## Computed density, mean nearest-neighbour distance and net spin moment per atom for crystals of two elements

Here are 15 crystals of two elements, each with its density, mean nearest-neighbour distance and net spin moment per atom as calculated using vdW-DF-C09 in SIESTA 5.4.2.

```
crystal     structure  density (g/cm³)  mean nearest-neighbour distance (Å)  net moment per atom (μB)
Ni4N            Pm-3m              8.3                               1.9953                      0.26
Mn4N            Pm-3m              7.7                               2.0020                      0.29
Fe4N            Pm-3m              7.7                               2.0142                      1.72
Fe5Si3       P6_3/mcm              6.8                               2.3041                      0.92
CrCl3             R-3              3.1                               2.3298                      0.75
Fe2Ni    antifluorite              7.2                               2.3388                      2.12
TiCl3           P-31m              2.9                               2.4073                      0.25
MnCo          WC type              9.4                               2.4088                      0.00
FeBr2          rutile              5.2                               2.5489                      1.33
Ni3Pt      Cu3Au type             13.1                               2.5500                      0.59
CrBr2          rutile              4.8                               2.5755                      1.33
CoPt             R-3m             16.1                               2.6263                      1.06
FePt             R-3m             15.2                               2.6657                      1.58
CrSb2            Pnnm              7.5                               2.6760                      0.67
VTe2        CdI2 type              6.8                               2.7048                      0.34
```

The net spin moment per atom spans the range from 0.00 μB for MnCo to 2.12 μB for Fe2Ni. The mean nearest-neighbour distance and the net spin moment per atom show no clear relation to each other here. Ni4N (1.9953 Å) and Fe4N (2.0142 Å) are a near match in mean nearest-neighbour distance. In net spin moment per atom, however, they stand well apart, at 0.26 μB and 1.72 μB.